# Calculated longitudinal speed of sound, heat capacity at 300 K and formation energy of crystals of three elements

This table contains 15 crystals of three elements. Their longitudinal speed of sound, heat capacity at 300 K and formation energy were computed in UPET with PET-OMAD-S.

```
crystal,structure,longitudinal speed of sound (km/s),isobaric heat capacity at 300 K (J/(K·mol of atoms)),formation energy (eV/atom)
La4P3S,Pm-3m,4.6,24,-1.63
La4As3P,Pm-3m,4.2,24,-1.39
Mg4Te3Se,Cm,3.7,23,-0.91
HfTiC2,P4/mmm,7.0,19,-0.90
HfNb3B8,P6/mmm,7.9,17,-0.86
MgGeN2,I-42d,7.6,17,-0.69
Al6P5N,P31m,7.8,20,-0.65
Nb2MoB6,R-3m,8.3,17,-0.63
Ru4Si3Ge,R3,5.9,22,-0.61
MgAuSn,half-Heusler,3.6,25,-0.47
TaNbAl6,Cmmm,6.4,23,-0.37
Al4SbAs3,I-42m,5.3,22,-0.34
LiAlGe,half-Heusler,5.9,22,-0.30
Ga2InSb3,Imm2,3.7,24,-0.10
GaIn2N3,P-3m1,6.1,22,0.09
```

- A tendency is seen for the heat capacity at 300 K to fall as the longitudinal speed of sound rises: a higher longitudinal speed of sound mostly goes with a lower heat capacity at 300 K.
- One exception is given by TaNbAl6, whose longitudinal speed of sound (6.4 km/s) is higher than that of Al4SbAs3 (5.3 km/s) while its heat capacity at 300 K (23 J/(K·mol of atoms)) is higher than that of Al4SbAs3 (22 J/(K·mol of atoms)).
- The highest longitudinal speed of sound in the table is found for Nb2MoB6 (8.3 km/s), the lowest for MgAuSn (3.6 km/s).